Using PBE as implemented in Quantum ESPRESSO 7.5, the band gap, lattice parameter a, density and maximum atomic spin moment of 6 crystals with the spinel structure were calculated. The results are shown below.

| crystal | band gap (eV) | a (Å) | density (g/cm³) | max. spin moment of an atom (μB) |
|---|---|---|---|---|
| MnIn2O4 | 0.25 | 9.11 | 6.13 | 4.00 |
| Fe2CoO4 | 0.00 | 8.12 | 5.83 | 1.80 |
| MnGa2O4 | 0.89 | 8.54 | 5.52 | 3.91 |
| AlCo2O4 | 0.00 | 8.24 | 4.96 | 2.75 |
| FeAl2O4 | 0.00 | 8.22 | 4.16 | 3.17 |
| MnAl2O4 | 2.29 | 8.27 | 4.06 | 3.88 |

For MnAl2O4 2.29 eV, MnGa2O4 0.89 eV, MnIn2O4 0.25 eV, where a single element moves down its group, the band gap falls from each crystal to the next. In general, the band gap tends to be larger where the maximum atomic spin moment is larger, though not in every case.

MnIn2O4 goes against this trend. Its maximum atomic spin moment is larger than that of MnAl2O4, 4.00 μB against 3.88 μB. Yet its band gap is smaller, 0.25 eV against 2.29 eV. Among the 3 crystals that contain manganese, the band gap averages 1.14 eV, while the others average 0.00 eV. Although their maximum atomic spin moments are close (3.91 μB for MnGa2O4, 3.88 μB for MnAl2O4), the band gaps of MnGa2O4 and MnAl2O4 differ clearly: 0.89 eV against 2.29 eV.

Calculated with PBE, a band gap usually comes out below the measured value.